Films with (10-10) faces: mean nearest-neighbour distance and surface energy

This entry covers 13 films with (10-10) faces. Their mean nearest-neighbour distance and surface energy were calculated with PBE, using Quantum ESPRESSO.

| crystal | crystal structure | film | mean nearest-neighbour distance (Å) | surface energy (J/m²) |
|---|---|---|---|---|
| CsCdBr3(10-10) | P6_3/mmc | 20.5 Å | 3.020 | 0.06 |
| YAgPb(10-10) | P-62m | 13.1 Å | 3.006 | 1.02 |
| CdTe(10-10) | wurtzite | 12.1 Å | 2.820 | 0.18 |
| Al(10-10) | P6_3/mmc | 4.9 Å | 2.762 | 0.80 |
| Al2Si(10-10) | CdI2 type | 22.2 Å | 2.706 | 0.82 |
| Zn(10-10) | hcp | 13.8 Å | 2.656 | 0.59 |
| Ti(10-10) | P6/mmm | 6.6 Å | 2.593 | 2.48 |
| CdS(10-10) | wurtzite | 14.6 Å | 2.523 | 0.32 |
| Co(10-10) | hcp | 8.6 Å | 2.443 | 2.28 |
| CoCu(10-10) | NiAs type | 4.3 Å | 2.383 | 1.72 |
| Ta2NbN3(10-10) | P-62m | 13.3 Å | 2.180 | 3.11 |
| MgZnO2(10-10) | R-3m | 3.5 Å | 1.987 | 1.38 |
| InCuO2(10-10) | R-3m | 3.9 Å | 1.876 | 1.14 |

Ta2NbN3(10-10) has the highest surface energy in the table, at 3.11 J/m². CsCdBr3(10-10) has the lowest, at 0.06 J/m². A higher surface energy usually goes with a smaller mean nearest-neighbour distance here. This is a tendency, not a strict rule. YAgPb(10-10) has a higher surface energy than CdS(10-10), at 1.02 J/m² against 0.32 J/m². Yet its mean nearest-neighbour distance is larger, at 3.006 Å against 2.523 Å. Likewise, Ti(10-10) has a higher surface energy than InCuO2(10-10), at 2.48 J/m² compared with 1.14 J/m². Its mean nearest-neighbour distance of 2.593 Å is nevertheless larger than the 1.876 Å of InCuO2(10-10). Split the table into the 3 crystals that contain cadmium and the rest. The mean surface energy is 0.19 J/m² for the first group and 1.53 J/m² for the second.